This table summarises the formation energy and maximum atomic spin moment of 15 crystals that contain platinum. The values are not measured but were calculated with PBE+U in VASP. It should be kept in mind that the mean atomic mass is determined by the formula, not by the calculations.

<table>
<tr><th>crystal</th><th>formation energy (eV/atom)</th><th>mean atomic mass (u)</th><th>max. spin moment of an atom (μB)</th></tr>
<tr><td>GdZrPt6 (P6_3/mmc)</td><td>-0.959</td><td>177</td><td>6.87</td></tr>
<tr><td>Gd2MgPt9 (R3m)</td><td>-0.778</td><td>175</td><td>6.89</td></tr>
<tr><td>Eu2Pt2Sn (P4/mbm)</td><td>-0.777</td><td>163</td><td>6.72</td></tr>
<tr><td>Gd2Pt2Ge (Fdd2)</td><td>-1.019</td><td>155</td><td>6.99</td></tr>
<tr><td>EuInPt (Pnma)</td><td>-0.797</td><td>154</td><td>6.73</td></tr>
<tr><td>Gd3PtGe2 (Pnma)</td><td>-0.929</td><td>135</td><td>6.99</td></tr>
<tr><td>Gd3Ga8Pt3 (Immm)</td><td>-0.741</td><td>115</td><td>6.94</td></tr>
<tr><td>GdPtGe3 (Cmmm)</td><td>-0.612</td><td>114</td><td>6.92</td></tr>
<tr><td>La3Eu4Ni12Pt4 (I-42m)</td><td>-0.412</td><td>109</td><td>6.72</td></tr>
<tr><td>MnPtPbO4 (Pbam)</td><td>-1.391</td><td>74</td><td>4.59</td></tr>
<tr><td>NiPdPt2O6 (Cmmm)</td><td>-1.033</td><td>65</td><td>1.80</td></tr>
<tr><td>FePtRu2O6 (Cmmm)</td><td>-1.274</td><td>55</td><td>3.75</td></tr>
<tr><td>V3Ag2PtO8 (Cmc2_1)</td><td>-1.587</td><td>49</td><td>1.88</td></tr>
<tr><td>V2PtO6 (Cmmm)</td><td>-1.963</td><td>44</td><td>0.00</td></tr>
<tr><td>Ca7NiPt2O12 (R32)</td><td>-2.535</td><td>42</td><td>1.77</td></tr>
</table>

Separating out the 6 crystals that contain oxygen gives a mean maximum atomic spin moment of 2.30 μB for this group and 6.86 μB for the others. A higher mean atomic mass is, for the most part, accompanied by a larger maximum atomic spin moment. GdZrPt6 departs from this tendency. Its mean atomic mass is higher than that of Gd3PtGe2 (177 u against 135 u), yet its maximum atomic spin moment is smaller (6.87 μB against 6.99 μB).